Below you'll find minimum direct gaps for 14 crystals that contain nitrogen. These are calculated values. I used Quantum ESPRESSO with AM05. All crystal structures come from an earlier relaxation with PBEsol. The mean atomic mass is not a result of the runs. It comes from the formula.

| crystal | mean atomic mass (u) | minimum direct gap (eV) |
|---|---|---|
| Hf5GeN8 (F-43m) | 76.94 | 0.7 |
| Sc3In5N8 (Cmm2) | 51.31 | 0.9 |
| YScInN3 (Cm) | 48.45 | 1.0 |
| Y5AlN6 (P-6m2) | 46.30 | 1.1 |
| Sc2InN3 (C2/m) | 41.13 | 1.4 |
| GaIn2B3N6 (Cm) | 34.65 | 1.4 |
| YScInN3 (Imm2) | 48.45 | 1.5 |
| ScInN2 (Pm) | 46.95 | 1.6 |
| Sc3GaIn2N6 (Cm) | 43.19 | 1.7 |
| Y2GaInN4 (P2/m) | 52.30 | 1.7 |
| GaAlN2 (R-3m) | 31.18 | 2.5 |
| Al6GaN7 (R3m) | 23.55 | 3.2 |
| Si3Ge3N8 (Pm) | 29.59 | 3.2 |
| Si5GeN8 (F-43m) | 23.22 | 3.5 |

Mean atomic mass and minimum direct gap tend to go opposite ways. Where the mean atomic mass is higher, the minimum direct gap is usually smaller. The trend breaks for Y2GaInN4 and Y5AlN6. Their mean atomic masses are 52.30 u and 46.30 u, their minimum direct gaps 1.7 eV and 1.1 eV. So Y2GaInN4 has the higher mean atomic mass but a larger minimum direct gap. Hf5GeN8 has the smallest minimum direct gap here, 0.7 eV. At the other end is Si5GeN8, with 3.5 eV.